## Point defects in crystals that contain chlorine: maximum atomic spin moment and maximum gap near the Fermi level

Here are 6 point defects in crystals that contain chlorine. We calculated their maximum atomic spin moment and maximum gap near the Fermi level with PBE0, using VASP. Structures first, then these numbers. The structures were relaxed with r2SCAN.

```
crystal     crystal structure                                      defect  max. spin moment of an atom (μB)  max. gap near the Fermi level (eV)
Rb2PbCl6                Fm-3m                  Bi-doped, cell of 36 atoms                               0.1                                2.99
AlCuCl4                 P-42c                Cu vacancy, cell of 23 atoms                               0.3                                4.68
Li5NCl2                  R-3m                   C-doped, cell of 32 atoms                               0.4                                1.46
LiCl                rock salt                  Zn-doped, cell of 54 atoms                               0.4                                4.18
Cs2PtCl3F3               Fmm2  Cl vacancy (site 2 of 2), cell of 35 atoms                               0.6                                3.81
KFeCl4                 P2_1/c            O interstitial, cell of 25 atoms                               4.0                                3.89
```

Compare the maximum atomic spin moment with the maximum gap near the Fermi level. There's no clear pattern in this table. For the maximum atomic spin moment, the two ends are the O interstitial in KFeCl4 at 4.0 μB and Bi-doped Rb2PbCl6 at 0.1 μB.